Here are band gaps for 6 crystals of space group R-3m that contain aluminium. None of these are measured. They were calculated with r2SCAN in the unnamed code. Note on the mass column: it is taken from the formula, not from the calculations.

\begin{tabular}{lrr}
\hline
crystal & band gap (eV) & mean atomic mass (u) \\
\hline
TiAl & 0.00 & 37.4 \\
AlNi & 0.00 & 42.8 \\
LuAlN2 & 1.04 & 57.5 \\
ScAlN2 & 1.18 & 25.0 \\
Al4C3 & 1.71 & 20.6 \\
LiAlO2 & 7.48 & 16.5 \\
\hline
\end{tabular}

Compare mean atomic mass and band gap. In most cases, the crystal with the higher mean atomic mass has the smaller band gap. Compare LuAlN2 with TiAl. LuAlN2 has the higher mean atomic mass: 57.5 u against 37.4 u. Its band gap is larger, though: 1.04 eV against 0.00 eV.